### Maximum atomic spin moment and gap between filled and empty levels of point defects in crystals that contain oxygen

Listed below are 10 point defects in crystals that contain oxygen together with their maximum atomic spin moment and gap between filled and empty levels. All values were obtained from vdW-DF2 calculations performed in SIESTA. Prior to these calculations, all structures had been relaxed using PBEsol.

| crystal | crystal structure | defect | max. spin moment of an atom (μB) | gap between filled and empty levels (eV) |
|---|---|---|---|---|
| BaO2 | I4/mmm | Lu-doped, cell of 24 atoms | 0.518 | 1.14 |
| AlBO3 | R-3c | Ge-doped, cell of 40 atoms | 0.403 | 0.50 |
| ZrO2 | P4_2/nmc | P-doped, cell of 24 atoms | 0.441 | 0.48 |
| Ca6PtO8 | Fm-3m | Li interstitial, cell of 31 atoms | 0.483 | 0.29 |
| LaTa3O9 | C2/m | N-doped, cell of 26 atoms | 0.718 | 0.28 |
| Al2O3 | C2/m | Al vacancy (6-fold site), cell of 29 atoms | 0.510 | 0.00 |
| ScGa2InO6 | R3 | Hg-doped, cell of 40 atoms | 0.133 | 0.00 |
| MgGa2O4 | Imma | Ga vacancy (4-fold site), cell of 27 atoms | 0.641 | 0.00 |
| NiO | R-3m | Ni vacancy, cell of 27 atoms | 1.341 | 0.00 |
| BaNiO3 | P6_3mc | Cu-doped, cell of 30 atoms | 0.358 | 0.00 |

The maximum atomic spin moment does not follow the gap between filled and empty levels in any evident way within this set.